Density, volume per atom, maximum zone-centre phonon frequency without LO shift and minimum optical phonon frequency across crystals of space group Cmcm

Below you'll find density, volume per atom, maximum zone-centre phonon frequency without LO shift and minimum optical phonon frequency for 9 crystals of space group Cmcm. These are calculated values. I used the unnamed code with LDA.

| crystal | density (g/cm³) | volume per atom (Å³) | max. phonon at Γ, no LO shift (cm⁻¹) | min. optical phonon at Γ (cm⁻¹) |
|---|---|---|---|---|
| CrB | 6.564 | 7.9 | 853 | 289 |
| Nb2MoN3 | 8.912 | 10.1 | 670 | 190 |
| YGe | 6.264 | 21.4 | 216 | 111 |
| CaGe | 4.061 | 23.0 | 230 | 94 |
| SrBiClO2 | 6.491 | 18.6 | 573 | 84 |
| BaBiClO2 | 6.728 | 20.4 | 560 | 79 |
| PbBiClO2 | 8.732 | 18.4 | 537 | 73 |
| BaGe | 5.732 | 30.4 | 197 | 71 |
| CdBiClO2 | 7.646 | 16.9 | 577 | -39 |

Of all these crystals, BaGe has the largest volume per atom and CrB the smallest. The values are 30.4 Å³ and 7.9 Å³. There is a rough inverse trend. A higher maximum zone-centre phonon frequency without LO shift mostly comes with a smaller volume per atom. It doesn't hold for every pair. CaGe has a maximum zone-centre phonon frequency without LO shift of 230 cm⁻¹ and YGe one of 216 cm⁻¹. Still, the volume per atom of CaGe (23.0 Å³) is larger than that of YGe (21.4 Å³). The mean volume per atom is 24.9 Å³ for the 3 crystals that contain germanium. For all others it is 15.4 Å³.

About the phonon table: negative frequencies there are really imaginary frequencies. They show that this form of the structure is not stable.